## Calculated values of Poisson's ratio, lattice parameter c and shear modulus across crystals of the NiAs type

The table below lists the calculated Poisson's ratio, lattice parameter c and shear modulus of 7 crystals of the NiAs type. All values were obtained with SevenNet-l3i5 in SevenNet.

```
crystal	Poisson's ratio	c (Å)	shear modulus (GPa)
InP	0.405	6.6032	13.72
InN	0.400	5.7485	37.24
SiSn	0.386	6.9557	12.42
CuIr	0.360	8.6575	73.15
CoAs	0.342	5.0353	57.57
TaAs	0.305	7.0196	77.48
ScN	0.257	5.5329	112.38
```

The largest lattice parameter c in the table belongs to CuIr (8.6575 Å), and the smallest belongs to CoAs (5.0353 Å). Across these crystals, knowing the lattice parameter c says little about the Poisson's ratio. The lattice parameter c of SiSn (6.9557 Å) is close to that of TaAs (7.0196 Å), whereas their Poisson's ratio is clearly different (0.386 and 0.305).